This table holds calculated minimum optical phonon frequency, linear thermal expansion coefficient at 300 K, Young's modulus and Grüneisen parameter for 16 crystals of space group R-3c. The method is PET-OMAD-S, and the program is UPET.

```
crystal  min. optical phonon at Γ (cm⁻¹)  linear thermal expansion at 300 K (×10⁻⁶/K)  Young's modulus (GPa)  Grüneisen parameter at 300 K
Al2S3                             167.97                                            9                 135.52                         1.227
Al2O3                             305.35                                            6                 377.09                         1.325
AlF3                               86.84                                           23                 114.03                         0.737
GaBO3                             200.93                                            7                 266.36                         1.291
InF3                              102.93                                           33                  44.46                         0.640
In2Se3                             41.59                                           10                  47.45                         1.230
Rh2O3                             204.40                                            5                 267.29                         1.283
NaNO3                              72.39                                           51                  38.85                         1.851
Ga2S3                              68.45                                           11                  78.14                         1.450
Ga2Se3                             43.68                                           14                  45.16                         1.563
LuBO3                              86.94                                           10                  84.99                         1.346
InBO3                             154.85                                            4                 192.61                         0.804
ScBO3                             185.55                                            6                 200.57                         1.072
GaF3                              129.54                                           23                  94.69                         0.734
In2S3                              59.69                                           10                  65.97                         1.302
Al2Se3                            104.15                                           10                 102.71                         1.338
```

A higher Young's modulus tends to go with a higher minimum optical phonon frequency. Against this tendency, the Young's modulus of Ga2S3 exceeds that of InF3 (78.14 GPa against 44.46 GPa), while its minimum optical phonon frequency is lower: 68.45 cm⁻¹ against 102.93 cm⁻¹. In2Se3 likewise runs against the trend. Its Young's modulus of 47.45 GPa is higher than the 38.85 GPa of NaNO3, while its minimum optical phonon frequency of 41.59 cm⁻¹ is lower than the 72.39 cm⁻¹ of NaNO3.